For 8 crystals of space group Cmc2_1, the minimum direct gaps listed in the table are results of calculations carried out with the unnamed code at the HISS level. The structures had been optimised beforehand with HSE06, a different method from that of the present calculations. The mean atomic mass requires no calculation, since it is fixed by the formula of each crystal.

| crystal | mean atomic mass (u) | minimum direct gap (eV) |
|---|---|---|
| TaZn2N3 | 59 | 4.211 |
| Mg2CdSeS2 | 51 | 3.869 |
| Zn2GaNO2 | 41 | 3.448 |
| Cu2SiS3 | 42 | 3.258 |
| Ag2SiSe3 | 80 | 2.272 |
| Sr2MgSb2 | 89 | 1.882 |
| Sr2ZnAsP | 69 | 1.540 |
| CdHg2Se2S | 117 | 0.974 |

CdHg2Se2S has the smallest minimum direct gap in the table, 0.974 eV, whereas that of TaZn2N3, 4.211 eV, is the largest. Taken together, the entries show the mean atomic mass falling as the minimum direct gap grows in most cases, so that a larger minimum direct gap mostly goes with a lower mean atomic mass. One departure from the trend concerns TaZn2N3 and Zn2GaNO2. Although the minimum direct gap of TaZn2N3 is larger, at 4.211 eV compared with 3.448 eV, its mean atomic mass is higher, 59 u against 41 u.